### Status of the density and volume per atom calculations for crystals of space group Cmcm

In this round I calculated density and volume per atom for 9 crystals of space group Cmcm using the unnamed code with r2SCAN+rVV10, and I list the values here. Unlike the other columns, the mean atomic mass needs no calculation beyond the formula.

| crystal | mean atomic mass (u) | density (g/cm³) | volume per atom (Å³) |
|---|---|---|---|
| CaBi2 | 153 | 8.30 | 30.56 |
| PbSe | 143 | 8.36 | 28.41 |
| PbS | 120 | 7.70 | 25.80 |
| CdSe | 96 | 6.44 | 24.69 |
| GaN | 42 | 6.25 | 11.13 |
| TiSi2 | 35 | 4.09 | 14.08 |
| Na2CrO4 | 23 | 2.90 | 13.25 |
| AlN | 20 | 3.30 | 10.32 |
| MgO | 20 | 3.12 | 10.74 |

Among these results, Na2CrO4 has the lowest density (2.90 g/cm³) and PbSe the highest density (8.36 g/cm³). As far as I can see, the density tends to follow the mean atomic mass: where the mean atomic mass is higher, the density is usually higher too. The trend fails for Na2CrO4 and AlN. Na2CrO4 leads in mean atomic mass, 23 u to 20 u, and yet its density of 2.90 g/cm³ is lower than the 3.30 g/cm³ of AlN. Although the atoms of Na2CrO4 are heavier on average than those of AlN, Na2CrO4 has the lower density. This is because its volume per atom is 13.25 Å³, against 10.32 Å³ for AlN, and density is mean atomic mass over volume per atom.